We calculate the ionisation energy, minimum direct gap and electron affinity of 10 films that contain magnesium. We use LDA and run the calculations in CP2K 2026.2. The table below shows the results. r2SCAN provides the relaxed structures. The calculations here start from them.

| crystal | crystal structure | film | ionisation energy (eV) | minimum direct gap (eV) | electron affinity (eV) |
|---|---|---|---|---|---|
| MgS2(11-20) | R-3m | 9.8 Å | 5.0 | 1.1 | 4.2 |
| MgHgTe2(11-20) | R3m | 6.9 Å | 5.4 | 1.4 | 4.1 |
| Mg2PCl(11-20) | P-6m2 | 11.2 Å | 5.2 | 1.3 | 4.1 |
| MgCdTe2(11-20) | P3m1 | 6.9 Å | 5.8 | 2.1 | 3.7 |
| MgTe(11-20) | wurtzite | 9.1 Å | 6.2 | 2.6 | 3.6 |
| MgZn2Se3(11-20) | P3m1 | 4.1 Å | 6.1 | 2.5 | 3.6 |
| Mg3Se2S(11-20) | P3m1 | 6.2 Å | 6.0 | 2.6 | 3.5 |
| Mg2Ge(111) | antifluorite | 11.0 Å | 3.4 | 0.7 | 2.8 |
| NaMgF3(001) | Pnma | 8.0 Å | 8.3 | 5.6 | 2.7 |
| MgTiO3(0001) | R-3 | 13.9 Å | 6.0 | 3.5 | 2.5 |

- As a rule, a larger minimum direct gap comes with a higher ionisation energy. The rule is a tendency, not a law.
- MgZn2Se3(11-20) has a minimum direct gap of 2.5 eV and an ionisation energy of 6.1 eV. Mg3Se2S(11-20) has a larger minimum direct gap, 2.6 eV. Its ionisation energy, 6.0 eV, is nonetheless lower. This pair goes against the trend.
- The minimum direct gap of NaMgF3(001) is 5.6 eV. This is the largest value here. The smallest value belongs to Mg2Ge(111), at 0.7 eV.